Using WC as implemented in SIESTA 5.4.2, the band gap, density and mean nearest-neighbour distance were calculated for 8 crystals that contain magnesium. The results are shown below. No calculation is needed for the mean atomic mass, which is determined by the formula alone.

| crystal | structure | mean atomic mass (u) | band gap (eV) | density (g/cm³) | mean nearest-neighbour distance (Å) |
|---|---|---|---|---|---|
| MgTiO3 | C2/m | 24.0 | 2.78 | 3.79 | 1.901 |
| Mg2TiGeO6 | C2/m | 26.5 | 2.27 | 4.60 | 1.960 |
| Mg5Cd3S8 | P-4 | 44.7 | 2.41 | 3.13 | 2.475 |
| MgCdS2 | P3m1 | 50.2 | 2.03 | 3.51 | 2.475 |
| MgSe | NiAs type | 51.6 | 2.31 | 4.10 | 2.755 |
| MgCd3Sn2O6 | P3m1 | 57.9 | 0.00 | 5.83 | 2.166 |
| MgPd | CsCl type | 65.4 | 0.00 | 6.91 | 2.732 |
| MgHgSe2 | P3m1 | 95.7 | 0.42 | 5.61 | 2.624 |

Crystals with a larger mean nearest-neighbour distance mostly have a higher mean atomic mass as well. A case that runs against it is MgSe, whose mean nearest-neighbour distance of 2.755 Å exceeds the 2.624 Å of MgHgSe2, while its mean atomic mass of 51.6 u is lower than the value for MgHgSe2, 95.7 u. The largest mean nearest-neighbour distance in the table is that of MgSe, at 2.755 Å. At the other end stands MgTiO3, with 1.901 Å.